# Crystals of space group P3m1 and their computed mean nearest-neighbour distance and minimum optical phonon frequency

Below are mean nearest-neighbour distance and minimum optical phonon frequency of 13 crystals of space group P3m1. They come from PBE calculations run in GPAW.

| crystal | mean nearest-neighbour distance (Å) | min. optical phonon at Γ (cm⁻¹) |
|---|---|---|
| CdGeN2 | 1.950 | 84 |
| Mg2ZnCdO4 | 2.015 | 56 |
| CaGaSnH | 2.187 | 117 |
| La2LuYO6 | 2.312 | 57 |
| Zn3TeSeS | 2.466 | 43 |
| GaInAs2 | 2.559 | 45 |
| Ge3Sn | 2.565 | 43 |
| Si2GeSn3 | 2.570 | 43 |
| Ga3InSb2As2 | 2.601 | 31 |
| AlGaBi2 | 2.782 | 28 |
| InAgAu3 | 2.784 | 48 |
| Ge2SnTe2Se | 2.856 | 48 |
| Na3Li3Bi2 | 3.009 | 32 |

The minimum optical phonon frequency ranges from 28 cm⁻¹ for AlGaBi2 to 117 cm⁻¹ for CaGaSnH. The mean nearest-neighbour distance and the minimum optical phonon frequency tend to move in opposite directions. The tendency does not hold for InAgAu3 and Zn3TeSeS. InAgAu3 has a larger mean nearest-neighbour distance (2.784 Å vs. 2.466 Å). Its minimum optical phonon frequency is nonetheless higher (48 cm⁻¹ vs. 43 cm⁻¹).